Calculated surface energy and work function of films with (110) faces

In the following table, 12 films with (110) faces are compared by their surface energy and work function, each value calculated with PBE in CP2K.

| crystal | crystal structure | film | surface energy (J/m²) | work function (eV) |
|---|---|---|---|---|
| TaW3(110) | Fm-3m | 9.0 Å | 3.2 | 4.8 |
| ZrTaC2(110) | P4/mmm | 6.9 Å | 1.5 | 3.5 |
| ScAg(110) | CsCl type | 7.2 Å | 1.1 | 3.5 |
| TiNbRu2(110) | Heusler | 8.8 Å | 2.1 | 4.5 |
| Ti2RuRe(110) | Heusler | 8.8 Å | 2.7 | 4.6 |
| YAuPb(110) | half-Heusler | 7.1 Å | 1.0 | 4.0 |
| SrMg(110) | CsCl type | 17.8 Å | 0.5 | 2.7 |
| PdIr(110) | P4/mmm | 9.7 Å | 2.2 | 5.2 |
| TaAlCoRu(110) | P4mm | 8.8 Å | 2.0 | 4.7 |
| TiRh2W(110) | P4/mmm | 7.9 Å | 2.5 | 4.2 |
| AlInPt(110) | half-Heusler | 6.6 Å | 1.0 | 4.4 |
| Li2MgCd(110) | Heusler | 9.5 Å | 0.7 | 3.5 |

A tendency can be seen for the surface energy to be higher in crystals whose work function is larger. Compared with TiRh2W(110), TaAlCoRu(110) has the larger work function (4.7 eV against 4.2 eV). Even so, its surface energy is lower: 2.0 J/m² against 2.5 J/m².

Another counterexample is provided by AlInPt(110) and ZrTaC2(110). With 4.4 eV, AlInPt(110) has a larger work function than ZrTaC2(110), which has 3.5 eV, but the surface energy of AlInPt(110), 1.0 J/m², is lower than that of ZrTaC2(110), 1.5 J/m². A mean work function of 4.6 eV is found for the 3 crystals that contain ruthenium, compared with 4.0 eV for the others.